Computed mean nearest-neighbour distance and density of crystals that contain sulfur

GPAW calculations at the PBE+D3(BJ) level provide the mean nearest-neighbour distance and density listed here for 11 crystals that contain sulfur. Mean atomic masses in the table follow from the formulas and are not results of the calculations.

```json
[
  {"crystal": "W3SnSe4S4 (Pmm2)", "mean nearest-neighbour distance (Å)": 2.476, "density (g/cm³)": 7.684, "mean atomic mass (u)": 92.9},
  {"crystal": "HfWS4 (P-6m2)", "mean nearest-neighbour distance (Å)": 2.478, "density (g/cm³)": 7.048, "mean atomic mass (u)": 81.8},
  {"crystal": "HfSeS (P3m1)", "mean nearest-neighbour distance (Å)": 2.598, "density (g/cm³)": 7.013, "mean atomic mass (u)": 96.5},
  {"crystal": "Sn4Te4SeS3 (P3m1)", "mean nearest-neighbour distance (Å)": 2.764, "density (g/cm³)": 6.067, "mean atomic mass (u)": 96.7},
  {"crystal": "HgSCl (P2_1/m)", "mean nearest-neighbour distance (Å)": 2.379, "density (g/cm³)": 6.001, "mean atomic mass (u)": 89.4},
  {"crystal": "Sb4Te3S3 (C2/m)", "mean nearest-neighbour distance (Å)": 2.766, "density (g/cm³)": 5.718, "mean atomic mass (u)": 96.6},
  {"crystal": "VBiS4 (P2/m)", "mean nearest-neighbour distance (Å)": 2.422, "density (g/cm³)": 5.310, "mean atomic mass (u)": 64.7},
  {"crystal": "ZrHfS4 (C2/m)", "mean nearest-neighbour distance (Å)": 2.543, "density (g/cm³)": 5.085, "mean atomic mass (u)": 66.3},
  {"crystal": "NbMoS4 (Pmma)", "mean nearest-neighbour distance (Å)": 2.417, "density (g/cm³)": 4.905, "mean atomic mass (u)": 52.8},
  {"crystal": "Zr2HfTiS8 (Amm2)", "mean nearest-neighbour distance (Å)": 2.425, "density (g/cm³)": 4.183, "mean atomic mass (u)": 55.4},
  {"crystal": "TiS2 (P6_3mc)", "mean nearest-neighbour distance (Å)": 2.410, "density (g/cm³)": 3.359, "mean atomic mass (u)": 37.3}
]
```

Of all entries, Sb4Te3S3 has the largest mean nearest-neighbour distance, at 2.766 Å, and HgSCl the smallest, at 2.379 Å. The table shows a tendency for a higher mean atomic mass to go along with a larger mean nearest-neighbour distance. HgSCl and Zr2HfTiS8 go against this tendency. The mean atomic mass of HgSCl is higher (89.4 u against 55.4 u), but its mean nearest-neighbour distance is smaller (2.379 Å against 2.425 Å). A further exception is W3SnSe4S4: its mean atomic mass of 92.9 u is higher than the 66.3 u of ZrHfS4, yet its mean nearest-neighbour distance, 2.476 Å, is smaller than that of ZrHfS4 (2.543 Å). It remains open from these calculations whether each crystal can be made. Several of them exist only on paper.